## Density of states near the Fermi level and work function of films that contain carbon

We calculated density of states near the Fermi level and work function for 18 films that contain carbon with r2SCAN, using VASP 6.6.1, and put the results in the table below. The structures themselves were relaxed beforehand with PBEsol.

```
crystal           crystal structure    film  DOS within 0.2 eV of the Fermi level (states/eV per atom)  work function (eV)
Ge3C(11-20)                   P-6m2   3.6 Å                                                        0.3                 4.8
Ta2SeC(010)                    Imm2   6.4 Å                                                        0.3                 4.7
WSiC2(11-20)                   P3m1   7.7 Å                                                        0.3                 4.6
Ge4SnC(11-20)                  P3m1   7.7 Å                                                        0.3                 4.3
ZrTiC2(010)                    Pmmn   9.0 Å                                                        0.1                 4.1
VC(001)                   rock salt   6.2 Å                                                        0.6                 4.1
CeNi2B2C(100)                I4/mmm   3.6 Å                                                        1.5                 4.0
Ta2Nb3WC6(100)                 C2/m   9.4 Å                                                        0.3                 4.0
Hf2TaC3(10-10)                P-3m1  11.1 Å                                                        0.3                 3.8
TiTa2W2C5(110)               I4/mmm   8.8 Å                                                        0.4                 3.8
TaNbC2(100)                    C2/m  17.8 Å                                                        0.3                 3.6
ZrTi2CN2(11-20)                P3m1   4.6 Å                                                        0.3                 3.3
Hf2CN(11-20)                   R-3m   8.0 Å                                                        0.3                 3.1
Zr2Ti2CN3(11-20)                R3m   4.7 Å                                                        0.4                 3.1
Hf4NbC5(110)                 I4/mmm   4.6 Å                                                        0.2                 3.0
Ti2CN(010)                     Pmmn   4.2 Å                                                        0.4                 3.0
Sr2AuC(001)                    Cmcm  12.5 Å                                                        0.8                 2.9
Zr5C2N3(100)                   C2/m  14.6 Å                                                        0.2                 2.4
```

The largest work function in the table belongs to Ge3C(11-20), at 4.8 eV, and the smallest to Zr5C2N3(100), at 2.4 eV. There's no obvious trend connecting density of states near the Fermi level with work function in these data. If you split off the 5 crystals that contain nitrogen, their average work function is 3.0 eV, compared with 4.0 eV for the others.